**A table of films that contain selenium with their minimum direct gap, ionisation energy and electron affinity**

We consider 7 films that contain selenium. Their minimum direct gap, ionisation energy and electron affinity, given in the table, are results of LDA calculations carried out in Quantum ESPRESSO 7.5. All structures entered the calculations in the form obtained from an earlier relaxation with r2SCAN.

| crystal | crystal structure | film | minimum direct gap (eV) | ionisation energy (eV) | electron affinity (eV) |
|---|---|---|---|---|---|
| Ge2TeSe(010) | Cm | 12.1 Å | 0.90 | 5.11 | 4.431 |
| CdSe(110) | zinc blende | 11.0 Å | 1.05 | 5.85 | 4.806 |
| GeSnTeSe(11-20) | R3m | 10.5 Å | 0.68 | 4.94 | 4.396 |
| ZnHgTeSe(11-20) | R3m | 8.6 Å | 0.85 | 5.54 | 4.686 |
| Cd2TeSe(100) | P4/nmm | 8.3 Å | 0.80 | 5.02 | 4.213 |
| Mg3Se2S(11-20) | P3m1 | 4.1 Å | 2.73 | 6.29 | 3.595 |
| GeSe2O6(010) | P2_1/c | 7.0 Å | 3.36 | 7.75 | 4.403 |

- The largest minimum direct gap in the table belongs to GeSe2O6(010) (3.36 eV), the smallest to GeSnTeSe(11-20) (0.68 eV).
- A general tendency may be observed here: the larger the minimum direct gap, the higher, as a rule, the ionisation energy.
- One exception is Ge2TeSe(010). Its minimum direct gap of 0.90 eV exceeds the 0.85 eV of ZnHgTeSe(11-20), while its ionisation energy, at 5.11 eV, is lower than that of ZnHgTeSe(11-20), at 5.54 eV.
- If we separate the 4 crystals that contain tellurium from the rest, we find a mean minimum direct gap of 0.81 eV for them and of 2.38 eV for the others.